# Crystals of space group R-3c that contain tin with their calculated density, lattice parameter a and formation energy

Below are 7 crystals of space group R-3c that contain tin with their density, lattice parameter a and formation energy. The values come from r2SCAN calculations run in the unnamed code. The mean atomic mass comes from the formula alone, not from the calculations.

| crystal | mean atomic mass (u) | density (g/cm³) | a (Å) | formation energy (eV/atom) |
|---|---|---|---|---|
| CuAu2Sn3 | 136 | 10.413 | 7.4706 | -0.081 |
| CuAg2Sn3 | 106 | 8.122 | 7.4697 | 0.102 |
| CuPd2Sn3 | 105 | 8.891 | 7.1257 | -0.325 |
| Cu2AgSn3 | 99 | 8.116 | 7.3347 | 0.071 |
| Ni2CuSn3 | 90 | 8.522 | 6.9276 | -0.137 |
| BaSnO3 | 61 | 7.160 | 5.8425 | -2.464 |
| SrSnO3 | 51 | 6.366 | 5.7504 | -2.480 |

CuAu2Sn3 has the largest lattice parameter a in the table, 7.4706 Å. The smallest lattice parameter a belongs to SrSnO3, at 5.7504 Å. There is a broad trend in the table. A higher mean atomic mass tends to go with a larger lattice parameter a, though not in every case. Compare CuPd2Sn3 with Cu2AgSn3. With 105 u against 99 u, CuPd2Sn3 has the higher mean atomic mass. Its lattice parameter a, however, is smaller, at 7.1257 Å against 7.3347 Å.